Volume per atom and effective electron mass of crystals of space group Pm

Listed below are 9 crystals of space group Pm with their volume per atom and effective electron mass, as obtained from PBEsol calculations in VASP. The mean atomic mass listed in the table follows from the formula of each crystal rather than from the computed results. Calculations of this kind do not show whether all of these crystals can be made. Some of them exist only on paper.

| crystal | volume per atom (Å³) | electron mass (mₑ) | mean atomic mass (u) |
|---|---|---|---|
| Ga2In2AsP3 | 23.2 | 0.062 | 67.1 |
| Y2GaInN4 | 15.5 | 0.123 | 52.3 |
| SiGeSn4N8 | 14.7 | 0.175 | 49.1 |
| ScGa2InN4 | 13.0 | 0.190 | 44.4 |
| Ag3AuHg4Te4I4 | 32.8 | 0.225 | 146.3 |
| YScAlGaN4 | 13.1 | 0.306 | 35.8 |
| Al4Ga2As3P3 | 21.6 | 0.332 | 47.1 |
| BaCaTi2O6 | 12.2 | 0.673 | 36.9 |
| LuY3S3O3 | 18.2 | 0.839 | 58.6 |

- For most crystals in the table, a higher mean atomic mass is accompanied by a larger volume per atom.
- An exception to this tendency is Y2GaInN4: its mean atomic mass is higher than that of Al4Ga2As3P3 (52.3 u against 47.1 u), yet its volume per atom is smaller (15.5 Å³ against 21.6 Å³).
- The largest volume per atom in the table is found for Ag3AuHg4Te4I4 (32.8 Å³), the smallest for BaCaTi2O6 (12.2 Å³).